In this example, 7 crystals with the antifluorite structure are compared. Their density, shear modulus, minimum direct gap and maximum zone-centre phonon frequency without LO shift were calculated with r2SCAN, using VASP.

\begin{tabular}{lrrrr}
\hline
crystal & density (g/cm³) & shear modulus (GPa) & minimum direct gap (eV) & max. phonon at Γ, no LO shift (cm⁻¹) \\
\hline
Rb2O & 4.021 & 11 & 2.462 & 179 \\
Ba2Si & 3.880 & 12 & 0.182 & 165 \\
Rb2Se & 3.179 & 7 & 2.508 & 101 \\
Mg2C & 2.536 & 90 & 1.982 & 419 \\
Be2C & 2.461 & 239 & 4.616 & 706 \\
K2O & 2.418 & 15 & 2.748 & 219 \\
Mg2Si & 2.011 & 52 & 2.492 & 286 \\
\hline
\end{tabular}

When the crystals are compared in pairs, the one with the higher shear modulus usually also has the higher maximum zone-centre phonon frequency without LO shift. An exception to this tendency is formed by Ba2Si and Rb2O. The shear modulus of Ba2Si is higher (12 GPa against 11 GPa), yet its maximum zone-centre phonon frequency without LO shift (165 cm⁻¹) is lower than that of Rb2O (179 cm⁻¹). The lowest shear modulus in this set, 7 GPa, belongs to Rb2Se, and the highest shear modulus, 239 GPa, belongs to Be2C.